Formation energy and minimum optical phonon frequency of crystals that contain oxygen

This table lists the formation energy and minimum optical phonon frequency of 11 crystals that contain oxygen. We calculate all values with SevenNet-0 in SevenNet.

```
crystal                    formation energy (eV/atom)  min. optical phonon at Γ (cm⁻¹)
Cu2HgSnO4 (I-42m)                              -0.677                           -53.82
ZrGe3Sn2O9 (P-3m1)                             -1.426                          -318.53
MgZnGe2O4 (P3m1)                               -1.427                           -86.80
TiIrRu2O8 (P2/m)                               -1.449                           -95.11
GeO2 (rutile)                                  -1.659                           158.70
TiSnSO2 (P4/mmm)                               -1.695                          -314.36
BaPbO3 (cubic perovskite)                      -1.727                            52.37
Mg5HgO6 (P-6m2)                                -2.194                          -136.70
ZrGeO4 (P-4m2)                                 -2.253                          -140.18
ScAl2InO6 (Cm)                                 -2.709                            36.72
HfNbO4 (I4_1/amd)                              -2.875                          -159.72
```

Across these crystals, the minimum optical phonon frequency and the formation energy do not relate in any obvious pattern. ZrGe3Sn2O9 shows the lowest minimum optical phonon frequency (-318.53 cm⁻¹), while GeO2 shows the highest (158.70 cm⁻¹). The 3 crystals that contain tin have a mean minimum optical phonon frequency of -228.90 cm⁻¹. The others average -46.34 cm⁻¹. The phonon table lists imaginary frequencies as negative numbers. Any such entry means the structure is unstable in the form given.